Here you will find 8 crystals of space group P-6m2, each with its Debye temperature, elastic constant C13 and volume per atom as calculated in UPET 0.3.1 at the PET-OMAD-S level.

```
crystal   elastic Debye temperature (K)  C13 (GPa)  volume per atom (Å³)
Pd2TeSe                           156.6      98.40                19.542
BaPdAs                            187.8      34.79                25.446
InCuAg2                           237.6      70.76                16.984
Sc3Hf                             267.0      35.87                22.913
Li6ZnCu                           292.1      11.71                15.564
TaNb5As6                          405.9     135.82                17.111
Ti6ZnSn                           429.9      70.84                16.558
W2SiC                             486.9     195.68                12.344
```

W2SiC has the highest Debye temperature in the table, at 486.9 K, and Pd2TeSe the lowest, at 156.6 K. In general, where the volume per atom is larger, the Debye temperature is lower, with some exceptions.

It does not hold for BaPdAs and Pd2TeSe. Here the crystal with the larger volume per atom, BaPdAs (25.446 Å³ against 19.542 Å³), is also the one whose Debye temperature is higher (187.8 K against 156.6 K). Although the volume per atom is almost the same for InCuAg2 and TaNb5As6, at 16.984 Å³ and 17.111 Å³, the Debye temperature differs clearly: 237.6 K against 405.9 K.